**Computed band gaps across crystals of space group I-42m**

Using VASP with TPSS, we obtained the band gaps of 13 crystals of space group I-42m, listed below. Before the calculations, the structures were relaxed using r2SCAN. The mean atomic mass is set by the formula, not by the calculations.

```
crystal	mean atomic mass (u)	band gap (eV)
KLaZr2O6	45.64	3.8
MgAg2SnTe4	108.64	0.2
In2CdS4	67.18	1.6
Cu3SbS4	55.08	0.0
MgAg2SnSe4	84.33	0.2
ZnGa2GeN4	41.69	1.7
CdAu2SnS4	94.16	0.0
KLaSn2O6	51.14	1.9
ZnGa2SnN4	47.45	0.7
SrCaTi2O6	31.94	2.3
HfZnGa2N4	54.92	2.1
ZnIn2Se4	87.27	1.0
MgAg2SnS4	60.87	0.7
```

The mean band gap comes to 2.7 eV across the 3 crystals that contain oxygen, and to 0.8 eV across the others. The band gap and the mean atomic mass broadly move in opposite directions: where the band gap is larger, the mean atomic mass is mostly lower. An exception appears for ZnIn2Se4 and Cu3SbS4, where ZnIn2Se4 has the larger band gap (1.0 eV against 0.0 eV) but a higher mean atomic mass (87.27 u against 55.08 u).